Calculated maximum atomic spin moments for crystals that contain oxygen

This table gives calculated values of the maximum atomic spin moments for 9 crystals that contain oxygen, obtained with PBE+U in ABINIT. Structural relaxation preceded the calculations and was done with PBEsol. No calculation is involved in the mean atomic mass, which follows from the composition given by the formula.

```
crystal    structure  mean atomic mass (u)  max. spin moment of an atom (μB)
LaGdAs2O8      I-4m2                    48                              7.00
CrGaO3           R32                    34                              2.72
NiO        rock salt                    37                              1.75
NiO             R-3m                    37                              1.71
TiVO4           Cmmm                    27                              0.98
LaGdP2O8       I-4m2                    41                              7.00
Fe2O3           R-3c                    32                              4.29
Gd2SeO2        P-3m1                    85                              7.00
EuSiCO          P3m1                    52                              6.49
```

Among the 3 crystals that contain gadolinium, the maximum atomic spin moment averages 7.00 μB, and among the others it averages 2.99 μB. In most of the table, where the maximum atomic spin moment is larger, the mean atomic mass is higher as well. Fe2O3 and NiO (R-3m) run against this tendency. Although the maximum atomic spin moment of Fe2O3 is larger, 4.29 μB as against 1.71 μB, its mean atomic mass (32 u) is lower than that of NiO (R-3m) (37 u).